## Crystals that contain tin: mean nearest-neighbour distance, Young's modulus, bulk modulus and formation energy

For 15 crystals that contain tin, we calculated the mean nearest-neighbour distance, Young's modulus, bulk modulus and formation energy. The calculations used PET-OMAD-S and were carried out in UPET.

```
crystal             mean nearest-neighbour distance (Å)  Young's modulus (GPa)  bulk modulus (GPa)  formation energy (eV/atom)
SiGe3Sn2N8 (Pm)                                   1.837                  167.1                 158                      -0.192
Si4GeSn2C5 (Pm)                                   1.991                  252.7                 146                       0.203
Si6GeSn4C (C2)                                    2.324                   90.9                  74                       0.250
Si4Ge5Sn (Cm)                                     2.415                   97.1                  70                       0.035
CdCu2SnSe4 (Aem2)                                 2.423                   44.7                  57                      -0.281
Si5Ge7Sn2 (Imm2)                                  2.425                   93.3                  67                       0.043
Si3GeSn3 (Cm)                                     2.475                   69.5                  59                       0.098
TiSn3Se4S4 (Cm)                                   2.538                   56.5                  37                      -0.572
SiGe2Sn2Pb3 (Fmm2)                                2.680                   46.0                  42                       0.219
PdPtSnBi (P-6m2)                                  2.740                   87.3                 113                      -0.413
Ca2CdSnS4 (P4/mmm)                                2.799                   83.4                  63                      -1.355
YCu2Sn (Heusler)                                  2.831                   89.4                  93                      -0.410
ScNbSn4 (F222)                                    2.918                  125.3                  91                      -0.339
Sn2Pb5Se2S5 (R3m)                                 2.943                   63.6                  53                      -0.518
SnPbSe2 (P4/mmm)                                  3.015                   57.3                  47                      -0.483
```

- The bulk modulus is highest for SiGe3Sn2N8 (158 GPa) and lowest for TiSn3Se4S4 (37 GPa).
- The Young's modulus and the bulk modulus mostly move together. A higher Young's modulus usually comes with a higher bulk modulus.
- Si4Ge5Sn and PdPtSnBi go against this tendency. Si4Ge5Sn has the higher Young's modulus, 97.1 GPa against 87.3 GPa. Yet its bulk modulus is lower, 70 GPa against 113 GPa.
- The mean bulk modulus comes to 48 GPa for the 4 crystals that contain selenium. It comes to 89 GPa for all the others.

Not all of these crystals are known to be makeable. Calculations of this kind cannot settle that, and some exist only on paper.